Calculations with PBEsol in GPAW gave the surface energy, work function and density of states near the Fermi level of 10 films with (110) faces. These values are collected in the table.

```
crystal          crystal structure    film  surface energy (J/m²)  work function (eV)  DOS within 0.2 eV of the Fermi level (states/eV per atom)
MnFe2NiPt2(110)             P4/mmm   7.6 Å                   2.29                4.83                                                        0.9
TaMo(110)                CsCl type  13.6 Å                   2.96                4.70                                                        0.8
BeAlB(110)            half-Heusler   5.2 Å                   2.00                4.67                                                        0.3
TiNb(110)                 I4_1/amd   9.1 Å                   2.08                4.58                                                        1.6
HfAlPd(110)           half-Heusler   6.5 Å                   1.75                3.99                                                        1.1
ZrCd2(110)                  I4/mmm   4.4 Å                   1.30                3.93                                                        1.3
Mg2ZnPd(110)                P4/mmm   4.5 Å                   1.03                3.81                                                        0.5
ScCoSn(110)                   Fmmm   4.6 Å                   1.16                3.76                                                        0.8
Ti(110)                        fcc   7.2 Å                   2.08                3.37                                                        1.6
Cs(110)                        fcc  13.4 Å                   0.08                2.04                                                        1.2
```

The work function ranges from 2.04 eV for Cs(110) to 4.83 eV for MnFe2NiPt2(110). In most pairs of crystals, the one with the larger work function also has the higher surface energy. ZrCd2(110) is an exception. Its work function is larger than that of Ti(110), 3.93 eV against 3.37 eV. Yet its surface energy is lower, 1.30 J/m² against 2.08 J/m².